We calculated the maximum gap near the Fermi level and maximum atomic spin moment of 9 point defects in crystals that contain magnesium. The method was LDA. The program was SIESTA 5.4.2. The results are collected in the table below. Keep in mind how the structures were prepared. They were relaxed earlier with PBEsol.

```
crystal	crystal structure	defect	max. gap near the Fermi level (eV)	max. spin moment of an atom (μB)
MgSO4	Pnma	3.12% N	4.43	0.62
Cs2Mg2I3Br3	P-6m2	Al-doped, cell of 30 atoms	2.12	0.37
MgSiN2	Pna2_1	Si vacancy, cell of 31 atoms	3.27	0.80
MgZnW2O8	P2	W vacancy (site 2 of 2), cell of 23 atoms	2.32	1.20
K2MgH4	I4/mmm	5% O, +3.6% biaxial strain in the (001) plane	3.29	0.11
MgCdSn2O6	R3	16.7% N	0.76	0.65
MgZnCd2O4	Amm2	Zn vacancy, cell of 31 atoms	0.58	0.39
MgSiO3	C2/c	8.33% N	3.05	0.82
MgF2	P4_2/mnm	O-doped, −1% biaxial strain in the (001) plane, cell of 24 atoms	5.08	0.85
```

The maximum gap near the Fermi level is largest for O-doped MgF2. Its value is 5.08 eV. The maximum gap near the Fermi level is smallest for the Zn vacancy in MgZnCd2O4. Its value is 0.58 eV. We looked for a connection between the maximum atomic spin moment and the maximum gap near the Fermi level. In this table, none is clearly visible.